# Band gap and volume per atom in a set of crystals that contain scandium

We calculated the band gap and volume per atom of 9 crystals that contain scandium with PW91, using GPAW, and the results are collected in the table. Unlike the other columns, the mean atomic mass needs no calculation beyond the chemical formula.

| crystal | mean atomic mass (u) | band gap (eV) | volume per atom (Å³) |
|---|---|---|---|
| ScAlN2 (P4/mmm) | 25 | 0.8 | 10.13 |
| ScInO3 (R3c) | 42 | 2.8 | 12.48 |
| CuScO2 (P-6m2) | 35 | 0.0 | 12.46 |
| ScAlIn2O6 (P4/mmm) | 40 | 0.0 | 11.71 |
| ScAlO3 (R3c) | 24 | 4.7 | 10.03 |
| ScIn3O6 (R3) | 49 | 2.1 | 12.81 |
| ScGaN2 (P4/mmm) | 36 | 0.0 | 10.75 |
| ScAuTe2 (R3m) | 124 | 0.0 | 33.81 |
| ScGa3O6 (R3) | 35 | 3.0 | 10.61 |

The mean atomic mass and the volume per atom tend to move together. A higher mean atomic mass usually comes with a larger volume per atom, but not in every case. The tendency does not always hold. For ScGaN2 the mean atomic mass is 36 u, for CuScO2 it is 35 u. The volume per atom of ScGaN2 is 10.75 Å³, which is smaller than the 12.46 Å³ of CuScO2. If we separate out the 6 crystals that contain oxygen, their mean volume per atom is 11.68 Å³, against 18.23 Å³ for the rest. Of all the crystals listed, ScAuTe2 has the largest volume per atom (33.81 Å³) and ScAlO3 the smallest (10.03 Å³).